# Computed minimum direct gap, surface energy and electron affinity, films with (010) faces

Given: the minimum direct gap, surface energy and electron affinity of 8 films with (010) faces, as calculated with PBE in GPAW.

```
crystal           crystal structure    film  minimum direct gap (eV)  surface energy (J/m²)  electron affinity (eV)
YF3(010)                       Pnma   6.9 Å                    7.085                   0.34                    2.03
ZnCdHgTe3(010)                   Cm   6.9 Å                    1.289                   0.26                    3.83
Zn3Te2S(010)                     Cm  18.9 Å                    1.194                   0.29                    3.92
ZnAs(010)                      Pbca  11.0 Å                    0.994                   0.46                    3.97
SiGeO4(010)                      Cc   4.4 Å                    4.238                   0.42                    4.16
Sc2GeTe2Se2(010)               Imm2   8.7 Å                    0.772                   0.25                    4.17
Ga2Te3(010)                      Cc  12.9 Å                    0.982                   0.26                    4.30
CuAgGeSe3(010)                   Cm   6.2 Å                    0.618                   0.24                    4.47
```

The surface energy ranges from 0.24 J/m² for CuAgGeSe3(010) to 0.46 J/m² for ZnAs(010). Crystals with a higher surface energy mostly have a larger minimum direct gap. Compare ZnAs(010) and YF3(010): ZnAs(010) has the higher surface energy (0.46 J/m², 0.34 J/m²), but the smaller minimum direct gap (0.994 eV, 7.085 eV). For the 4 crystals that contain tellurium, the mean surface energy is 0.27 J/m². For the rest it is 0.36 J/m².